The table below lists the maximum atomic spin moment, change in volume per atom and distance to the site's neighbours of 6 cobalt-doped crystals that contain silicon, as calculated with PBEsol in VASP.

```json
[
  {"crystal": "GaNi6Si", "crystal structure": "P4/mmm", "defect": "Co-doped, cell of 32 atoms", "max. spin moment of an atom (μB)": 1.16, "change in volume (%)": 0.043, "mean distance to neighbours (Å)": 2.498},
  {"crystal": "SiGeSn2", "crystal structure": "P-4m2", "defect": "Co-doped, cell of 32 atoms", "max. spin moment of an atom (μB)": 0.79, "change in volume (%)": -0.993, "mean distance to neighbours (Å)": 2.460},
  {"crystal": "Fe5Si3", "crystal structure": "P6_3/mcm", "defect": "Co-doped, cell of 32 atoms", "max. spin moment of an atom (μB)": 1.69, "change in volume (%)": -0.109, "mean distance to neighbours (Å)": 2.334},
  {"crystal": "Ca2MnFeSi2", "crystal structure": "P-4m2", "defect": "Co-doped, cell of 24 atoms", "max. spin moment of an atom (μB)": 2.06, "change in volume (%)": -0.242, "mean distance to neighbours (Å)": 2.302},
  {"crystal": "SiGe", "crystal structure": "zinc blende", "defect": "Co-doped, cell of 32 atoms", "max. spin moment of an atom (μB)": 0.66, "change in volume (%)": -0.895, "mean distance to neighbours (Å)": 2.284},
  {"crystal": "Si", "crystal structure": "diamond", "defect": "Co-doped, cell of 32 atoms", "max. spin moment of an atom (μB)": 0.46, "change in volume (%)": -1.292, "mean distance to neighbours (Å)": 2.219}
]
```

The data indicate that change in volume per atom and maximum atomic spin moment tend to increase together. A larger change in volume per atom is mostly accompanied by a larger maximum atomic spin moment. This does not hold for Co-doped GaNi6Si and Co-doped Ca2MnFeSi2. The change in volume per atom is 0.043 % for Co-doped GaNi6Si and -0.242 % for Co-doped Ca2MnFeSi2, whereas the maximum atomic spin moment is 1.16 μB for Co-doped GaNi6Si and 2.06 μB for Co-doped Ca2MnFeSi2, so that the maximum atomic spin moment of Co-doped GaNi6Si is smaller. The maximum atomic spin moment ranges from 0.46 μB for Co-doped Si to 2.06 μB for Co-doped Ca2MnFeSi2.